**Calculated density and volume per atom of crystals that contain niobium**

Calculated values of the density and volume per atom are presented for 10 crystals that contain niobium. The calculations were carried out with VASP at the PBEsol level. The column for mean atomic mass is taken from the formula and is not a result of the calculations.

| crystal | density (g/cm³) | mean atomic mass (u) | volume per atom (Å³) |
|---|---|---|---|
| NbW (R-3m) | 13.54 | 138.37 | 16.968 |
| NbP (NiAs type) | 6.53 | 61.94 | 15.741 |
| TiNbSi2 (Pmm2) | 5.51 | 49.24 | 14.830 |
| NbSbO4 (Cmmm) | 5.82 | 46.44 | 13.241 |
| Nb3CrC2 (Cm) | 7.67 | 59.12 | 12.805 |
| Ta3Nb2VN3 (Cm) | 11.94 | 91.29 | 12.693 |
| Nb2O5 (Pmm2) | 5.13 | 37.97 | 12.302 |
| MgNbVO6 (Cm) | 4.21 | 29.35 | 11.586 |
| Ta2NbC3 (Cmmm) | 12.37 | 81.81 | 10.978 |
| Nb2Mo2CN3 (P3m1) | 8.61 | 53.97 | 10.403 |

In broad terms, the density tends to be higher where the mean atomic mass is higher. One exception is NbP relative to Nb2Mo2CN3. The mean atomic mass is 61.94 u for NbP and 53.97 u for Nb2Mo2CN3, but the density of NbP, 6.53 g/cm³, is lower than the 8.61 g/cm³ of Nb2Mo2CN3. The atoms of NbP take up more room than those of Nb2Mo2CN3 (15.741 Å³ against 10.403 Å³ per atom), and this accounts for its lower density in spite of their greater mass. The highest density in the table belongs to NbW (13.54 g/cm³), and the lowest to MgNbVO6 (4.21 g/cm³).